Calculated degree of spin polarisation near the Fermi level and net spin moment per atom for crystals of three elements

Below you'll find degree of spin polarisation near the Fermi level and net spin moment per atom for 14 crystals of three elements. These are calculated values (LDA, run in SIESTA). The atomic positions and cells were relaxed with PBEsol first, and the calculations here were run on those structures.

| crystal | degree of spin polarisation (%) | net moment per atom (μB) |
|---|---|---|
| MnFe3B4 (Pm) | 68.3 | 0.66 |
| Ni2PdPt (Cmmm) | 59.0 | 0.50 |
| FeCoNi2 (P4mm) | 57.6 | 1.30 |
| Li6CoBi2 (P-62m) | 49.6 | 0.11 |
| HfCrN2 (P-6m2) | 35.1 | 0.43 |
| SrNiO2 (Cmcm) | 31.8 | 0.10 |
| GaCo4Ge3 (R3) | 21.2 | 0.07 |
| Co2PtSi3 (P4/mmm) | 20.7 | 0.06 |
| FePdB2 (Amm2) | 15.2 | 0.32 |
| MnFe4Co (Pm) | 13.2 | 1.88 |
| NbVSe4 (Cmmm) | 11.4 | 0.04 |
| MnNi2Pt (Pmm2) | 6.3 | 1.14 |
| TiSiN (Pmn2_1) | 5.0 | 0.08 |
| Mn3PdN (Pm-3m) | 3.9 | 1.57 |

At the top end for net spin moment per atom is MnFe4Co with 1.88 μB. At the bottom is NbVSe4 with 0.04 μB. In this set, knowing the degree of spin polarisation near the Fermi level doesn't tell you much about the net spin moment per atom. The mean net spin moment per atom is 1.31 μB among the 4 crystals that contain manganese and 0.30 μB among the remaining ones.